## Elastic constant C12, volume per atom and shear modulus for a set of crystals of space group P3m1

I ran SevenNet-l3i5 calculations in SevenNet for 16 crystals of space group P3m1, and the table below gives the elastic constant C12, volume per atom and shear modulus that came out of them.

| crystal | C12 (GPa) | volume per atom (Å³) | shear modulus (GPa) |
|---|---|---|---|
| AgSbTeSe | 44.61 | 27.01 | 5.50 |
| Ge3Sn4Pb | 36.10 | 31.79 | 10.51 |
| Mn4SeS3 | 60.66 | 23.41 | 13.43 |
| Cd4SeS3 | 43.51 | 27.14 | 15.16 |
| Mg4TeSeS2 | 36.77 | 26.63 | 17.61 |
| In6As5P | 34.61 | 29.12 | 22.96 |
| Si3Sn4C | 40.23 | 25.05 | 24.91 |
| In4AsP3 | 35.96 | 27.23 | 30.01 |
| Si8Ge3Sn | 50.09 | 22.28 | 38.59 |
| GaB2As3 | 38.19 | 16.25 | 40.76 |
| CoNiCuIr | 191.99 | 12.26 | 59.12 |
| ZrNbC | 99.28 | 15.83 | 63.84 |
| MgGeN2 | 110.48 | 12.31 | 64.61 |
| ZnSiN2 | 141.25 | 10.78 | 79.76 |
| Zr4TaV3C4N4 | 163.62 | 11.39 | 87.18 |
| VMoN2 | 205.92 | 9.57 | 124.47 |

The highest elastic constant C12 belongs to VMoN2 and the lowest elastic constant C12 belongs to In6As5P, with values of 205.92 GPa and 34.61 GPa. The elastic constant C12 tends to move opposite to the volume per atom, in the sense that crystals whose volume per atom is larger mostly have a lower elastic constant C12.

An example that does not follow the pattern is AgSbTeSe, whose volume per atom of 27.01 Å³ exceeds the 16.25 Å³ of GaB2As3, while the elastic constant C12 of AgSbTeSe (44.61 GPa) is higher than that of GaB2As3 (38.19 GPa). Averaged over the 4 crystals that contain nitrogen, the elastic constant C12 is 155.32 GPa, compared with 59.33 GPa for the rest.